**Density, elastic constant C12 and elastic constant C13 of crystals of space group P4/mmm**

This table records the density, elastic constant C12 and elastic constant C13 obtained for 19 crystals of space group P4/mmm. All values were calculated with PET-MAD-S 1.6 in UPET.

```
crystal     density (g/cm³)  C12 (GPa)  C13 (GPa)
RbBr2Cl               2.697         10       0.85
CsSnICl2              3.841         16       4.70
Rb2SnPbI6             4.248         18       5.32
Rb2LiBiCl6            3.264         11       9.83
K2NaBiF6              3.828         15      11.45
MgSnTeSe              5.395         45      16.71
NaCuI2                5.129         20      19.42
TiNbSi2               4.949        165      23.37
K2CaZnF6              3.239         28      31.45
Rb2CaZnF6             4.106         31      34.59
W3MoO12               6.380         44      44.84
Na2TiWO6              5.391         76      68.62
Cu2ClF                5.423         68      72.71
Ba2ZrSnO6             6.652         75      78.24
HfTiN2                9.863        205      84.11
YGaN2                 6.174         89      96.36
Ta3Nb                14.504         94     114.81
NbW3                 16.283        134     131.53
PtRhMo6              11.881        210     213.72
```

A higher elastic constant C13 generally went together with a higher density. One exception was K2CaZnF6: its elastic constant C13 was higher than that of Rb2SnPbI6 (31.45 GPa against 5.32 GPa), yet its density was lower (3.239 g/cm³ against 4.248 g/cm³). Rb2CaZnF6 and MgSnTeSe formed a further exception: Rb2CaZnF6 had the higher elastic constant C13 of the two (34.59 GPa against 16.71 GPa), yet its density of 4.106 g/cm³ was lower than the 5.395 g/cm³ of MgSnTeSe. Of all entries, the elastic constant C13 of PtRhMo6 was highest (213.72 GPa), and that of RbBr2Cl was lowest (0.85 GPa). Of the entries, 4 contain rubidium. Their mean elastic constant C13 was 12.65 GPa, compared with 67.47 GPa for the others.